The following table covers 6 crystals that contain fluorine. The isotopically pure lattice thermal conductivity at 300 K, static permittivity and formation energy given there were calculated in VASP 6.6.1 with PBEsol.

```
crystal                    lattice thermal conductivity at 300 K, single isotopes (W/(m K))  static relative permittivity  formation energy (eV/atom)
RbBe2BO3F2 (R32)                                                                       3.40                           5.2                      −2.886
RbZnF3 (cubic perovskite)                                                              3.02                           8.1                      −2.551
CaHgF4 (P4/nmm)                                                                        2.24                           9.3                      −2.689
CaHgF4 (P4/mmm)                                                                        2.56                           9.4                      −2.689
CsBe2BO3F2 (R32)                                                                       3.28                           5.3                      −2.888
CaF2 (fluorite)                                                                        9.62                           7.8                      −3.967
```

In the table, CaHgF4 (P4/mmm) has the highest static permittivity and RbBe2BO3F2 the lowest static permittivity, with values of 9.4 and 5.2 respectively. There is a general tendency for the static permittivity to be lower where the isotopically pure lattice thermal conductivity at 300 K is higher. For CaHgF4 (P4/mmm) and CaHgF4 (P4/nmm) the tendency is reversed. The isotopically pure lattice thermal conductivity at 300 K is 2.56 W/(m K) for CaHgF4 (P4/mmm) and 2.24 W/(m K) for CaHgF4 (P4/nmm), while the static permittivity is 9.4 and 9.3, so that the static permittivity of CaHgF4 (P4/mmm) is higher despite its higher isotopically pure lattice thermal conductivity at 300 K. Taking separately the 3 crystals that contain calcium, I find a mean static permittivity of 8.8, compared with 6.2 for the other crystals.